What follows is a table of 8 point defects in crystals that contain cobalt together with their density of states near the Fermi level, maximum atomic spin moment, change in volume per atom and distance to the site's neighbours, each value calculated with r2SCAN in the unnamed plane-wave code.

| crystal | crystal structure | defect | DOS within 0.4 eV of the Fermi level (states/eV per atom) | max. spin moment of an atom (μB) | change in volume (%) | mean distance to neighbours (Å) |
|---|---|---|---|---|---|---|
| TaAlCo2 | Heusler | Ni-doped, cell of 32 atoms | 0.20 | 1.3 | 0.32 | 2.58 |
| NbAlCo2 | Heusler | Ir-doped, cell of 32 atoms | 0.22 | 1.3 | 1.35 | 2.63 |
| FeCo2Si | Heusler | Sn-doped, cell of 32 atoms | 0.33 | 3.2 | 2.67 | 2.53 |
| CrCo2Si | Heusler | Ga-doped, cell of 32 atoms | 0.46 | 2.0 | 0.54 | 2.47 |
| Co2Si | Pnma | Ni-doped, cell of 24 atoms | 0.61 | 1.1 | 0.23 | 2.51 |
| In4Co7Au | P2/m | Zn-doped, cell of 24 atoms | 0.65 | 2.2 | -0.13 | 2.76 |
| MnAlCo2 | Heusler | Fe-doped, cell of 32 atoms | 0.68 | 3.0 | -0.04 | 2.44 |
| Co | fcc | 6.25% Hf | 0.73 | 2.0 | 5.21 | 2.61 |

Looking at the distance to the site's neighbours column, Zn-doped In4Co7Au stands at the top with 2.76 Å, whereas Fe-doped MnAlCo2, at 2.44 Å, has the smallest distance to the site's neighbours of the table. Sorting the table by maximum atomic spin moment does not bring the distance to the site's neighbours into any recognisable order. If the crystals that contain silicon are taken separately, their 3 values of distance to the site's neighbours average 2.50 Å, whereas the others average 2.60 Å.